Listed here are 14 phosphorus-doped crystals with their maximum gap near the Fermi level, substitution energy, change in volume per atom and distance to the site's neighbours. All values were calculated with PBEsol in the unnamed plane-wave code.

```
crystal	crystal structure	defect	max. gap near the Fermi level (eV)	substitution energy (eV)	change in volume (%)	mean distance to neighbours (Å)
SrCa4O5	C2/m	P-doped, cell of 30 atoms	2.00	7.14	5.0	2.674
Al2O3	R-3c	P-doped, cell of 40 atoms	2.68	10.21	4.9	2.194
Mg2ZnCdO4	P4/mmm	P-doped, cell of 32 atoms	0.26	6.62	4.7	2.386
MgMoO4	C2/m	P-doped, cell of 48 atoms	1.61	7.34	4.5	2.229
Sr3Al2O6	I4/mmm	P-doped, cell of 44 atoms	0.47	7.64	4.2	2.230
K2PtC2	P-3m1	P-doped, cell of 30 atoms	0.61	0.70	3.9	1.594
BeO	wurtzite	P-doped, cell of 72 atoms	4.33	10.86	3.0	1.976
AlGa7N8	Cm	P-doped, cell of 48 atoms	1.88	2.29	2.6	2.213
GaN	zinc blende	P-doped, cell of 54 atoms	1.26	2.37	2.4	2.190
MgZn7O8	P3m1	P-doped, cell of 48 atoms	0.22	4.71	2.3	2.258
SiGe3	P-4m2	P-doped, cell of 32 atoms	0.25	0.54	0.5	2.420
MgZnSe2	R-3m	P-doped, cell of 52 atoms	0.35	1.99	-0.3	2.575
PbSbS2Br	C2/m	P-doped, cell of 30 atoms	0.79	1.67	-0.6	2.729
LuAsO4	I4_1/amd	P-doped, cell of 48 atoms	3.88	-3.90	-1.1	1.555
```

On the whole, the change in volume per atom follows the substitution energy, with a higher substitution energy usually accompanied by a larger change in volume per atom. Compared with P-doped SrCa4O5, P-doped BeO has the higher substitution energy (10.86 eV against 7.14 eV), but its change in volume per atom, 3.0 %, is smaller than the 5.0 % of P-doped SrCa4O5. A further exception is found for P-doped MgZn7O8 and P-doped K2PtC2: P-doped MgZn7O8 has the higher substitution energy (4.71 eV against 0.70 eV), yet its change in volume per atom is smaller, at 2.3 % compared with 3.9 % for P-doped K2PtC2. At 5.0 %, the change in volume per atom of P-doped SrCa4O5 is the largest in the table, while P-doped LuAsO4 has the smallest, −1.1 %. Averaged over the 8 crystals that contain oxygen, the change in volume per atom is 3.4 %, compared with 1.4 % for the rest. All defects here carry no charge. Their energies refer to atoms exchanged with the pure elements.